Calculated values of Poisson's ratio, longitudinal speed of sound and elastic constant C13 are reported here for 12 crystals that contain tantalum. All calculations used PET-OMat-S as implemented in UPET 0.3.1.

```
crystal            Poisson's ratio  longitudinal speed of sound (km/s)  C13 (GPa)
Ta3MoN2 (P3m1)              0.3800                                 4.9        205
TaNbRu6 (P4/mmm)            0.3031                                 5.7        204
Zr2TaC (P6_3/mmc)           0.3365                                 4.9         81
TaVGe2 (R-3m)               0.3648                                 4.6        129
TaNbC (P3m1)                0.3014                                 5.6        133
TaW3N4 (P-3m1)              0.2561                                 6.3        170
ZrTaAlC (P-3m1)             0.2245                                 5.8         87
TaAl10W (P312)              0.1834                                 6.5         65
TaCrAlC (P6_3mc)            0.2260                                 5.9        104
TaW7 (P-4m2)                0.3125                                 4.8        151
TaAl2Ag (I4/mmm)            0.3387                                 4.6        101
Ta2Cu3 (I4/mmm)             0.3937                                 4.1        158
```

The highest Poisson's ratio in the table belongs to Ta2Cu3 (0.3937), the lowest to TaAl10W (0.1834). The data show a tendency for Poisson's ratio to decrease as longitudinal speed of sound increases: entries with a higher longitudinal speed of sound mostly have a lower Poisson's ratio. Ta3MoN2 and TaAl2Ag do not follow this tendency. Ta3MoN2 has the higher longitudinal speed of sound (4.9 km/s against 4.6 km/s), but its Poisson's ratio is higher (0.3800 against 0.3387). Separating the 4 crystals that contain aluminium from the others gives mean Poisson's ratios of 0.2432 and 0.3310, respectively.